Crystals that contain arsenic: elastic constant C13 and formation energy

The data cover 19 crystals that contain arsenic. Their elastic constant C13 and formation energy were computed in UPET at the PET-MAD-S 1.6 level.

```
crystal              C13 (GPa)  formation energy (eV/atom)
Ga4InAs3P2 (R3m)            31                     -0.4346
Al3SbAs2 (I-4m2)            46                     -0.4687
GaTlAs2 (P4/mmm)            28                      0.1147
CdGeAs2 (I-42d)             48                     -0.1466
CdSnAs2 (I-42d)             45                     -0.1952
MgIn2As2 (R-3m)             34                     -0.4203
GaIn2As3 (P3m1)             32                     -0.3767
Al2GaAsN4 (I-42m)          117                     -0.5803
InAs (wurtzite)             31                     -0.3743
Ru2Mo2As3C (P3m1)          189                      0.1140
BeCuSn2As4 (I-4)            53                     -0.1246
Na4AsF (R-3m)                8                     -1.1826
ZnGeAs2 (I-42d)             48                     -0.2269
KSr2AsBr2 (P-6m2)           16                     -1.8743
Ga2In4Sb3As3 (P3m1)         29                     -0.2492
BeGeAs2 (R3m)               26                     -0.1881
Al2GaSbAs2 (P3m1)           30                     -0.4137
ScGaAs2 (R-3m)              60                     -0.6580
Al4Ga4Sb7As (R3m)           27                     -0.2746
```

The largest value of the formation energy is 0.1147 eV/atom, for GaTlAs2. The smallest is -1.8743 eV/atom, for KSr2AsBr2. These data show no clear dependence of the formation energy on the elastic constant C13.

Not every crystal listed here is known to be synthesizable. Some exist only as calculated structures.